Calculations with PBE+D3(BJ) in VASP 6.6.1 provide the volume per atom and density of the 16 crystals that contain gold compiled below.

| crystal | volume per atom (Å³) | density (g/cm³) |
|---|---|---|
| ZnAu2SiH8 (P3m1) | 13.4 | 5.1 |
| AgAu3O8 (Amm2) | 13.5 | 8.5 |
| ScAuH2F2 (R3m) | 13.5 | 5.8 |
| LuAuH2F2 (R3m) | 14.6 | 7.8 |
| Au3F8 (P2_1/c) | 15.3 | 7.3 |
| AlAuBrN (R3m) | 20.0 | 6.6 |
| AlAuCl4 (R-3m) | 21.1 | 4.8 |
| Au2BrCl (I4_1md) | 26.2 | 8.1 |
| Au2BrCl (I-4m2) | 26.3 | 8.0 |
| Au5HBr4 (I4/mmm) | 26.7 | 8.1 |
| InAuTeS (R3m) | 27.9 | 7.0 |
| Au5HI4 (I4/mmm) | 30.5 | 8.1 |
| AlAuTe2 (P-6m2) | 31.8 | 6.3 |
| InAuI4 (P-3m1) | 33.4 | 6.8 |
| RbAu (CsCl type) | 33.7 | 7.0 |
| InAuI4 (C2/m) | 34.9 | 6.5 |

InAuI4 (C2/m) has the largest volume per atom in the table (34.9 Å³), and ZnAu2SiH8 the smallest volume per atom (13.4 Å³). Within the present data, the volume per atom gives no clear indication of the density.

Density is the mean atomic mass divided by the volume per atom. With the mass in u and the volume in Å³, the quotient is multiplied by 1.6605 to give g/cm³. For ZnAu2SiH8 and AgAu3O8, the volume per atom is almost the same (13.4 Å³ versus 13.5 Å³), whereas the density differs distinctly (5.1 g/cm³ versus 8.5 g/cm³). The mean volume per atom is 14.5 Å³ among the 3 crystals that contain fluorine and 26.1 Å³ among the remainder.